### Computed density, lattice parameter a and elastic constant C12 of crystals with the fcc structure

The table lists 17 crystals with the fcc structure. For each, the density, lattice parameter a and elastic constant C12 come from SevenNet-0 calculations run in SevenNet.

```
crystal  density (g/cm³)   a (Å)  C12 (GPa)
Ir                 21.89  3.8781      289.0
Ru                 12.04  3.8208      262.1
Mn                  8.45  3.5083      241.3
Pt                 20.57  3.9791      236.8
Rh                 11.99  3.8491      228.9
Ni                  9.06  3.5046      191.7
Pd                 11.42  3.9552      150.1
Au                 18.03  4.1713      130.3
Cu                  8.95  3.6126      126.6
Co                  8.96  3.5223       99.4
Ti                  4.57  4.1133       99.1
Zr                  6.45  4.5453       85.7
Ag                  9.90  4.1673       84.4
Al                  2.72  4.0378       67.5
Sb                  7.34  4.7946       54.9
Fe                  8.69  3.4943       30.0
In                  6.89  4.8007       29.4
```

There is a tendency for the elastic constant C12 to be higher in crystals whose density is higher. Au and Mn go against this. The density of Au is higher (18.03 g/cm³ against 8.45 g/cm³), but its elastic constant C12 is lower (130.3 GPa against 241.3 GPa). Ir has the highest elastic constant C12 in the table (289.0 GPa). The lowest elastic constant C12 belongs to In (29.4 GPa).